For 6 films that contain gallium, the ionisation energy and minimum direct gap were calculated with PBE in CP2K, and the results are collected in the table.

| crystal | crystal structure | film | ionisation energy (eV) | minimum direct gap (eV) |
|---|---|---|---|---|
| AlGaB2N4(010) | – | 10 Å, Ga at the surface | 5.15 | 1.68 |
| AgGaS2(110) | – | 8 Å, S at the surface | 5.98 | 1.70 |
| Ga2O3(0001) | R-3c | 9.1 Å | 6.80 | 2.64 |
| GaAlP2(100) | P-4m2 | 9.7 Å | 5.52 | 1.35 |
| AlGaO3(100) | C2/m | 17.7 Å | 6.86 | 2.95 |
| Al5Ga2N7(11-20) | – | 11 Å, Ga at the surface | 6.05 | 2.60 |

As a rule, the crystals with the higher ionisation energy are also those whose minimum direct gap is larger. GaAlP2(100) and AlGaB2N4(010) go against this tendency. The ionisation energy of GaAlP2(100) is higher (5.52 eV against 5.15 eV), while its minimum direct gap is smaller: 1.35 eV against 1.68 eV. The minimum direct gap ranges from 1.35 eV for GaAlP2(100) to 2.95 eV for AlGaO3(100).